Calculated band gap and ionisation energy of films that contain tellurium

The table lists the band gap and ionisation energy of 8 films that contain tellurium, calculated with PBEsol in GPAW 26.7.0. The crystal structures were relaxed beforehand with PBE.

| crystal | crystal structure | film | band gap (eV) | ionisation energy (eV) |
|---|---|---|---|---|
| Mg3TeSeS(11-20) | P3m1 | 8.6 Å | 2.23 | 5.8 |
| HgZnTe2(11-20) | P3m1 | 4.5 Å | 2.02 | 5.5 |
| Zn2CdTe3(11-20) | P3m1 | 4.5 Å | 2.35 | 5.4 |
| HgCdTe2(11-20) | – | 7 Å, Te at the surface | 1.00 | 5.2 |
| SrPbTe2(11-20) | R-3m | 4.7 Å | 2.19 | 4.9 |
| Bi2Sb2Te3Se3(010) | Cm | 8.4 Å | 0.82 | 4.7 |
| Pb3TeSeS(11-20) | P3m1 | 6.6 Å | 0.66 | 4.7 |
| BaTe(110) | rock salt | 7.5 Å | 0.87 | 3.6 |

Mg3TeSeS(11-20) has the highest ionisation energy in the table, at 5.8 eV, while BaTe(110) has the lowest, at 3.6 eV. There is a broad tendency for the band gap and the ionisation energy to rise together, with some exceptions. The tendency does not hold for BaTe(110) and Pb3TeSeS(11-20). Although BaTe(110) has a larger band gap (0.87 eV, against 0.66 eV for Pb3TeSeS(11-20)), its ionisation energy of 3.6 eV is lower than the 4.7 eV of Pb3TeSeS(11-20).